Listed below are the entropy at 298 K, volume per atom and Young's modulus of 7 crystals of space group Pnma, as calculated in UPET with PET-OMAD-S. The mean atomic mass requires no calculation. It is obtained from the formula of each crystal.

```json
[
  {"crystal": "Mg2Ge", "mean atomic mass (u)": 40, "entropy at 298 K (J/(K·mol of atoms))": 32.3, "volume per atom (Å³)": 19.8, "Young's modulus (GPa)": 56.7},
  {"crystal": "Ca2Si", "mean atomic mass (u)": 36, "entropy at 298 K (J/(K·mol of atoms))": 32.5, "volume per atom (Å³)": 26.5, "Young's modulus (GPa)": 57.4},
  {"crystal": "SrH2", "mean atomic mass (u)": 30, "entropy at 298 K (J/(K·mol of atoms))": 16.0, "volume per atom (Å³)": 14.2, "Young's modulus (GPa)": 61.1},
  {"crystal": "CaH2", "mean atomic mass (u)": 14, "entropy at 298 K (J/(K·mol of atoms))": 12.0, "volume per atom (Å³)": 11.4, "Young's modulus (GPa)": 78.4},
  {"crystal": "TaPdSi", "mean atomic mass (u)": 105, "entropy at 298 K (J/(K·mol of atoms))": 30.3, "volume per atom (Å³)": 14.7, "Young's modulus (GPa)": 205.3},
  {"crystal": "TiSi", "mean atomic mass (u)": 38, "entropy at 298 K (J/(K·mol of atoms))": 20.5, "volume per atom (Å³)": 14.5, "Young's modulus (GPa)": 237.4},
  {"crystal": "TiB", "mean atomic mass (u)": 29, "entropy at 298 K (J/(K·mol of atoms))": 14.0, "volume per atom (Å³)": 10.4, "Young's modulus (GPa)": 379.0}
]
```

Of the crystals in the table, Ca2Si has the highest entropy at 298 K (32.5 J/(K·mol of atoms)) and CaH2 the lowest (12.0 J/(K·mol of atoms)). In most cases, a higher entropy at 298 K is accompanied by a larger volume per atom. The tendency does not hold for TiB and CaH2. The entropy at 298 K is 14.0 J/(K·mol of atoms) for TiB and 12.0 J/(K·mol of atoms) for CaH2, but the volume per atom of TiB, 10.4 Å³, is smaller than the 11.4 Å³ of CaH2.